Table of electron affinity and ionisation energy for films that contain indium

Here I have collected electron affinity and ionisation energy for 13 films that contain indium. All values were calculated with r2SCAN+rVV10, using the unnamed plane-wave code.

| crystal | crystal structure | film | electron affinity (eV) | ionisation energy (eV) |
|---|---|---|---|---|
| InHO2(100) | Pmn2_1 | 10.0 Å | 4.52 | 6.7 |
| ScInO3(0001) | R-3 | 18.9 Å | 2.89 | 6.4 |
| LiInSe2(010) | Pna2_1 | 8.6 Å | 3.95 | 6.3 |
| ScAl2InO6(010) | P2_1/c | 10.3 Å | 3.65 | 6.3 |
| InAgS2(110) | Pna2_1 | 10.6 Å | 4.92 | 6.1 |
| InTlS2(100) | I4/mcm | 15.5 Å | 4.70 | 6.0 |
| AlInO3(10-10) | P6_3/mmc | 11.3 Å | 3.88 | 5.8 |
| ZnInAsTe(11-20) | R3m | 8.6 Å | 3.88 | 5.3 |
| GaInAs2(11-20) | P3m1 | 10.4 Å | 3.98 | 5.3 |
| AlInCu2O4(10-10) | P-3m1 | 8.1 Å | 4.20 | 4.8 |
| InCuO2(11-20) | P6_3/mmc | 5.0 Å | 4.09 | 4.6 |
| YSc2In2N5(010) | Imm2 | 6.9 Å | 2.84 | 4.0 |
| ScInN2(110) | P4/mmm | 9.1 Å | 3.52 | 3.9 |

The electron affinity is largest for InAgS2(110), with 4.92 eV, and smallest for YSc2In2N5(010), with 2.84 eV. There is no clear link between electron affinity and ionisation energy in this set. With electron affinities of 2.89 eV and 2.84 eV, ScInO3(0001) and YSc2In2N5(010) are close in electron affinity, yet the ionisation energy is 6.4 eV for ScInO3(0001) and 4.0 eV for YSc2In2N5(010).